Results for crystals of space group P4/mmm: Poisson's ratio and Young's modulus

Values of Poisson's ratio and Young's modulus were calculated for 8 crystals of space group P4/mmm using MACE-MPA-0 in MACE and are tabulated here.

\begin{tabular}{lrr}
\hline
crystal & Poisson's ratio & Young's modulus (GPa) \\
\hline
MnFe2Ni & 0.2523 & 234.25 \\
WMoO6 & 0.2659 & 281.60 \\
HfAlNi6 & 0.2775 & 231.71 \\
Sr2HfNbO6 & 0.2818 & 211.36 \\
Ge2SnPbSe4 & 0.2936 & 63.36 \\
Al2CoAg & 0.3319 & 140.00 \\
HgCdTe2 & 0.3336 & 42.41 \\
NbMo & 0.3866 & 168.87 \\
\hline
\end{tabular}

The Poisson's ratio ranges from 0.2523 for MnFe2Ni to 0.3866 for NbMo. In general, a higher Poisson's ratio goes with a lower Young's modulus in this table. Compare NbMo and Ge2SnPbSe4: the Poisson's ratio is 0.3866 for NbMo and 0.2936 for Ge2SnPbSe4, so NbMo has the higher Poisson's ratio. Its Young's modulus is nevertheless higher, at 168.87 GPa against 63.36 GPa. With Poisson's ratio values of 0.3319 and 0.3336, Al2CoAg and HgCdTe2 are close in Poisson's ratio. Their Young's modulus values, 140.00 GPa and 42.41 GPa, are not.